### A comparison of electron–phonon coupling constant and mean nearest-neighbour distance among crystals of space group Pm-3m

The table below lists the electron–phonon coupling constant and mean nearest-neighbour distance of 8 crystals of space group Pm-3m, all calculated with PBEsol in the unnamed code.

```json
[
  {"crystal": "Sr3MgO", "electron–phonon coupling λ": 0.256, "mean nearest-neighbour distance (Å)": 2.84},
  {"crystal": "La3ScO", "electron–phonon coupling λ": 0.443, "mean nearest-neighbour distance (Å)": 2.73},
  {"crystal": "Ca3MgO", "electron–phonon coupling λ": 0.218, "mean nearest-neighbour distance (Å)": 2.66},
  {"crystal": "Lu4O", "electron–phonon coupling λ": 0.660, "mean nearest-neighbour distance (Å)": 2.56},
  {"crystal": "Sc3InB", "electron–phonon coupling λ": 0.720, "mean nearest-neighbour distance (Å)": 2.51},
  {"crystal": "Sc3InN", "electron–phonon coupling λ": 0.162, "mean nearest-neighbour distance (Å)": 2.39},
  {"crystal": "Sc3AlN", "electron–phonon coupling λ": 0.169, "mean nearest-neighbour distance (Å)": 2.37},
  {"crystal": "InNi3N", "electron–phonon coupling λ": 0.323, "mean nearest-neighbour distance (Å)": 2.07}
]
```

The mean nearest-neighbour distance ranges from 2.07 Å for InNi3N to 2.84 Å for Sr3MgO. Comparing the electron–phonon coupling constant with the mean nearest-neighbour distance across the table reveals no clear trend.